For 9 crystals that contain cobalt we calculated the maximum atomic spin moments with PBEsol, using VASP 6.6.1. The results are collected in the table below. Unlike the other columns, the mean atomic mass needs no calculation, since the formula alone determines it.

```
crystal	structure	max. spin moment of an atom (μB)	mean atomic mass (u)
TiTaCo8Cu2	R3m	0.95	68.9
CoRu	NiAs type	1.12	80.0
Co2PCl	P3m1	1.78	46.1
Co2Pd	P-6m2	1.89	74.8
MnFeCo	Fmm2	2.19	56.6
Fe3Co4Ni	Amm2	2.44	57.7
CdCoSn2O6	R3	2.58	50.5
FeCoS2	R-3m	2.89	44.7
Fe2CoO3	I4/mmm	3.67	36.4
```

The largest maximum atomic spin moment in the table belongs to Fe2CoO3, and the smallest maximum atomic spin moment belongs to TiTaCo8Cu2. The table shows an inverse tendency between maximum atomic spin moment and mean atomic mass. A larger maximum atomic spin moment mostly comes with a lower mean atomic mass. Fe3Co4Ni and Co2PCl go against this tendency. The maximum atomic spin moment of Fe3Co4Ni (2.44 μB) is larger than that of Co2PCl (1.78 μB), yet its mean atomic mass (57.7 u) is higher than the mean atomic mass of Co2PCl (46.1 u). Group the rows into the 4 crystals that contain iron and the rest. The first group has a mean maximum atomic spin moment of 2.80 μB, the second a mean of 1.66 μB.